# Calculated birefringence, volume per atom and band gap of crystals that contain oxygen

The table lists the birefringence, volume per atom and band gap of 9 crystals that contain oxygen, calculated with r2SCAN in the unnamed code.

```
crystal                    birefringence, extraordinary less ordinary index  volume per atom (Å³)  band gap (eV)
ThHf2O6 (P-31m)                                                     -0.1053                  14.1          5.117
ZrTiPb2O6 (I4mm)                                                    -0.0511                  13.6          2.612
TaHO3 (R-3c)                                                        -0.0379                   8.9          2.929
HfO2 (I4_1/amd)                                                     -0.0188                  14.0          5.025
BeO (P4_2/mnm)                                                      -0.0142                   7.1          8.086
LiTaO3 (cubic perovskite)                                            0.0000                  12.1          2.858
Ba2LuSbO6 (Fm-3m)                                                    0.0000                  14.6          4.400
Na2O (antifluorite)                                                  0.0000                  13.8          2.626
Hf3TiO8 (P-43m)                                                      0.0000                  10.7          3.909
```

ThHf2O6 and HfO2 have nearly the same band gap (5.117 eV and 5.025 eV) but clearly different birefringences (-0.1053 and -0.0188). In this table, the band gap and the birefringence show no clear relation.